**Crystals with the rutile structure, calculated band gap and lattice parameter a**

The following table gives band gap and lattice parameter a for 13 crystals with the rutile structure. These are calculated values, obtained with VASP at the r2SCAN+D3(BJ) level. The mean atomic mass column comes from the formula alone and involves no calculation.

| crystal | mean atomic mass (u) | band gap (eV) | a (Å) |
|---|---|---|---|
| MgF2 | 21 | 8.176 | 4.589 |
| CS2 | 25 | 3.159 | 5.246 |
| Na2S | 26 | 2.466 | 6.006 |
| CuO2 | 32 | 0.000 | 4.342 |
| GeO2 | 35 | 2.356 | 4.411 |
| MoO2 | 43 | 0.000 | 4.627 |
| SnO2 | 50 | 1.806 | 4.753 |
| TeO2 | 53 | 0.000 | 5.025 |
| Se2C | 57 | 2.453 | 5.593 |
| SI2 | 95 | 1.163 | 7.790 |
| TeBr2 | 96 | 1.006 | 8.116 |
| Cs2S | 99 | 1.349 | 7.632 |
| TeI2 | 127 | 0.903 | 8.477 |

The data suggest that the mean atomic mass is generally higher for crystals with a larger lattice parameter a. Compare Na2S with SnO2: lattice parameter a 6.006 Å against 4.753 Å, mean atomic mass 26 u against 50 u. Here the larger lattice parameter a comes with a lower mean atomic mass, contrary to the tendency. CS2 and GeO2 should be flagged as well. In spite of the larger lattice parameter a of CS2 (5.246 Å, compared with 4.411 Å for GeO2), the mean atomic mass of CS2 is lower, at 25 u against 35 u.